### Computed degree of spin polarisation near the Fermi level, net spin moment per atom and mean nearest-neighbour distance for a set of crystals of space group P-6m2

This table gives calculated degree of spin polarisation near the Fermi level, net spin moment per atom and mean nearest-neighbour distance for 6 crystals of space group P-6m2. The method is PBE+D3(BJ), and the program is GPAW 26.7.0. The mean atomic mass is not a calculated result. It follows directly from the formula.

\begin{tabular}{lrrrr}
\hline
crystal & degree of spin polarisation (\%) & mean atomic mass (u) & net moment per atom (μB) & mean nearest-neighbour distance (Å) \\
\hline
LaVSe4 & 100 & 84.3 & 0.33 & 2.7692 \\
VBiSe4 & 7 & 96.0 & 0.17 & 2.7101 \\
YVSe4 & 5 & 76.0 & 0.17 & 2.6752 \\
VSbSe4 & 22 & 81.4 & 0.15 & 2.6544 \\
ReTeS & 13 & 115.3 & 0.07 & 2.5521 \\
ReWSe2S2 & 13 & 98.7 & 0.08 & 2.4717 \\
\hline
\end{tabular}

As a rule, though not without exceptions, a larger net spin moment per atom goes with a larger mean nearest-neighbour distance in this table. Compare ReWSe2S2 with ReTeS: a larger net spin moment per atom for ReWSe2S2 (0.08 μB against 0.07 μB) comes with a smaller mean nearest-neighbour distance (2.4717 Å against 2.5521 Å).